Results for crystals of space group Immm that contain oxygen: mean nearest-neighbour distance, formation energy, band gap and density

The following table holds the mean nearest-neighbour distance, formation energy, band gap and density of 8 crystals of space group Immm that contain oxygen. Each value was obtained from a PBEsol calculation in VASP 6.6.1.

```
crystal	mean nearest-neighbour distance (Å)	formation energy (eV/atom)	band gap (eV)	density (g/cm³)
NbVSn2O8	1.9909	-2.159	0.00	6.07
HfTiTa2O8	2.0174	-3.041	0.00	8.55
TiTa2NbO8	2.0097	-2.804	0.00	7.65
MoPb3O8	2.0298	-1.267	0.00	8.29
Ag2PdO2	2.1210	-0.239	0.00	8.87
KNaBi8I2O12	2.3502	-1.124	1.93	6.02
HfNb3O8	2.0314	-2.844	0.00	6.83
TaNbO5	1.9295	-2.825	1.79	6.09
```

At 8.87 g/cm³, the density of Ag2PdO2 is the highest in the table. At the other end stands KNaBi8I2O12, with 6.02 g/cm³. On the whole, the crystals with the higher density are those with the smaller band gap. TaNbO5 and NbVSn2O8 form an exception. The density of TaNbO5 (6.09 g/cm³) is higher than that of NbVSn2O8 (6.07 g/cm³). Even so, the band gap of TaNbO5 (1.79 eV) is larger than that of NbVSn2O8 (0.00 eV).